This page collects the calculated density and mean nearest-neighbour distance of 15 crystals that contain nickel, obtained with r2SCAN in VASP. Mean atomic masses come from the formulas, not from the calculations.

| crystal | structure | density (g/cm³) | mean nearest-neighbour distance (Å) | mean atomic mass (u) |
|---|---|---|---|---|
| Lu2InNi2 | P4/mbm | 10.39 | 2.69 | 116.4 |
| NiIrGe | P6_3/mmc | 13.39 | 2.49 | 107.8 |
| In2Ni6BiSb | Pmm2 | 9.58 | 2.50 | 91.3 |
| TiNi3Ru3Mo | P4mm | 10.04 | 2.56 | 77.9 |
| Al4Ni2PtIr | Pmm2 | 9.87 | 2.50 | 76.6 |
| YNi2 | cubic Laves | 7.58 | 2.66 | 68.8 |
| TiAl9Ni2Pt3 | R3 | 7.01 | 2.49 | 66.2 |
| Ti4Ni3PtSi4 | Pm | 6.95 | 2.41 | 56.2 |
| CoNi3SiGe | P3m1 | 8.46 | 2.32 | 56.0 |
| CoNiSiGe | Pm | 7.33 | 2.28 | 54.6 |
| MgGaNi2 | Heusler | 7.02 | 2.53 | 52.9 |
| Sr2NiWO6 | I4/m | 6.95 | 2.07 | 51.4 |
| CoNi5Pd2Si8 | Pm | 6.52 | 2.28 | 49.4 |
| CoNi2RuSi8 | Cmmm | 5.24 | 2.32 | 41.8 |
| FeCoNi2B4 | Pm | 7.38 | 1.94 | 34.4 |

- A larger mean nearest-neighbour distance tends to go with a higher mean atomic mass.
- Not all crystals follow this. YNi2 has a larger mean nearest-neighbour distance than NiIrGe (2.66 Å against 2.49 Å) but a lower mean atomic mass (68.8 u against 107.8 u).
- In2Ni6BiSb and MgGaNi2 have nearly the same mean nearest-neighbour distance (2.50 Å and 2.53 Å) but clearly different mean atomic mass: 91.3 u against 52.9 u.
- Lu2InNi2 has the largest mean nearest-neighbour distance in the table, 2.69 Å, and FeCoNi2B4 the smallest mean nearest-neighbour distance, 1.94 Å.